Below we give the lattice parameter a and degree of spin polarisation near the Fermi level for 12 crystals of the Cu3Au type, as calculated with r2SCAN in VASP 6.6.1.

| crystal | a (Å) | degree of spin polarisation (%) |
|---|---|---|
| FeCo3 | 3.54 | 57.91 |
| GaNi3 | 3.54 | 61.53 |
| Co3W | 3.56 | 32.40 |
| AlCo3 | 3.58 | 36.86 |
| Fe3Si | 3.60 | 1.15 |
| MnCo3 | 3.61 | 59.39 |
| MnCu3 | 3.68 | 30.58 |
| MnFe3 | 3.71 | 53.73 |
| ZrCo3 | 3.72 | 92.32 |
| GdPt3 | 4.12 | 0.68 |
| ErAl3 | 4.20 | 85.91 |
| GdSn3 | 4.71 | 10.83 |

MnCu3 and ZrCo3 show that a similar lattice parameter a (3.68 Å, 3.72 Å) does not imply a similar degree of spin polarisation near the Fermi level (30.58 %, 92.32 %). We find no clear trend linking the lattice parameter a to the degree of spin polarisation near the Fermi level across these crystals. For the 5 entries that contain cobalt, the average lattice parameter a comes to 3.60 Å, while the remaining entries average 3.94 Å.